The table lists minimum optical phonon frequency, volume per atom and elastic constant C11 for 10 crystals that contain indium. I calculated every value with PET-OMAD-S, running UPET.

\begin{tabular}{lrrrr}
\hline
crystal & structure & min. optical phonon at Γ (cm⁻¹) & volume per atom (Å³) & C11 (GPa) \\
\hline
SrMg2AlIn & I4mm & 90.1 & 26.13 & 42.0 \\
Ti4AlInN2 & P-6m2 & 76.2 & 13.44 & 260.1 \\
YSc2In3N6 & P3m1 & 66.6 & 12.36 & 335.2 \\
ScAl2In3N6 & P3m1 & 50.8 & 13.57 & 233.4 \\
InCuGe & half-Heusler & 49.0 & 19.52 & 63.8 \\
GaIn2SbAs2 & I-4m2 & 39.9 & 28.30 & 83.5 \\
GaIn4As3N8 & P3m1 & 33.7 & 14.45 & 169.0 \\
AlIn4BAs6 & P3m1 & 28.2 & 24.91 & 86.7 \\
AlGaInSb3 & P3m1 & 24.3 & 30.66 & 78.3 \\
Zn3InAs2P & P-6m2 & -58.6 & 20.40 & 107.6 \\
\hline
\end{tabular}

In terms of elastic constant C11, the range runs from 42.0 GPa for SrMg2AlIn up to 335.2 GPa for YSc2In3N6. Where the elastic constant C11 is higher, the volume per atom tends to be smaller. Against this, GaIn2SbAs2 has a higher elastic constant C11 than InCuGe (83.5 GPa against 63.8 GPa), while its volume per atom is larger: 28.30 Å³ against 19.52 Å³. Another case is AlGaInSb3, which has a higher elastic constant C11 than SrMg2AlIn (78.3 GPa vs. 42.0 GPa) and still ends up with a larger volume per atom: 30.66 Å³, compared with 26.13 Å³ for SrMg2AlIn. Taking the 4 crystals that contain nitrogen, the mean elastic constant C11 is 249.4 GPa, against 77.0 GPa for the rest. In the phonon table, a negative frequency stands for an imaginary one. This means the structure is not stable in this form.